Calculated density, volume per atom and band gap for crystals of space group I4/mcm

We now look at 8 crystals of space group I4/mcm. Their density, volume per atom and band gap, as given below, come from PBE+D3(BJ) calculations carried out in CP2K 2026.2. The mean atomic mass follows from the formula and does not depend on the calculations. With PBE+D3(BJ), calculated band gaps usually fall short of measured ones.

```
crystal  density (g/cm³)  mean atomic mass (u)  volume per atom (Å³)  band gap (eV)
Ba5Ge3H             4.96                 100.6                 33.70          0.000
Sr5Ge3H             4.21                  73.0                 28.82          0.000
CdGeS2              4.17                  62.3                 24.83          0.000
Ca5Ge3H             3.25                  46.6                 23.80          0.000
Cd5Ge3H             7.27                  86.8                 19.82          0.000
Mg5Ge3H             3.51                  37.8                 17.90          0.000
AgAuF4              6.91                  63.5                 15.26          0.937
KHF2                2.35                  19.5                 13.77          7.045
```

There is a general tendency for the volume per atom to be smaller in crystals whose band gap is larger. The series Mg5Ge3H 17.90 Å³, Ca5Ge3H 23.80 Å³, Sr5Ge3H 28.82 Å³, Ba5Ge3H 33.70 Å³ changes only one element, taken from successive rows of one group. The volume per atom grows at every step.